With Quantum ESPRESSO, the Fermi velocity and density of states near the Fermi level were computed at the PBE level for 8 crystals of space group Immm, which are collected in the following table. Prior to these calculations, all structures were relaxed with PBEsol. The mean atomic mass is not a calculated result but follows directly from the chemical formula.

```
crystal  mean Fermi velocity (×10⁵ m/s)  DOS within 0.2 eV of the Fermi level (states/eV per atom)  mean atomic mass (u)
Al2Cu                             10.83                                                       0.34                 39.17
VNi2                               3.53                                                       0.85                 56.11
MnFe2Co                            2.77                                                       0.97                 56.39
AlCo2Ir                            2.45                                                       0.97                 84.27
NiRh2                              2.76                                                       1.67                 88.17
InSb                              12.43                                                       0.39                118.29
VPt2                               4.70                                                       0.68                147.03
NbPt2                              6.28                                                       0.53                161.02
```

Crystals with a higher density of states near the Fermi level tend to have a lower Fermi velocity. One deviation is found for NiRh2 and AlCo2Ir. The density of states near the Fermi level is 1.67 states/eV per atom for NiRh2 and 0.97 states/eV per atom for AlCo2Ir, while the Fermi velocity is 2.76 ×10⁵ m/s and 2.45 ×10⁵ m/s, so the Fermi velocity of NiRh2 is higher despite its higher density of states near the Fermi level. Among the listed crystals, the density of states near the Fermi level of NiRh2 is highest and that of Al2Cu is lowest, with 1.67 states/eV per atom and 0.34 states/eV per atom respectively.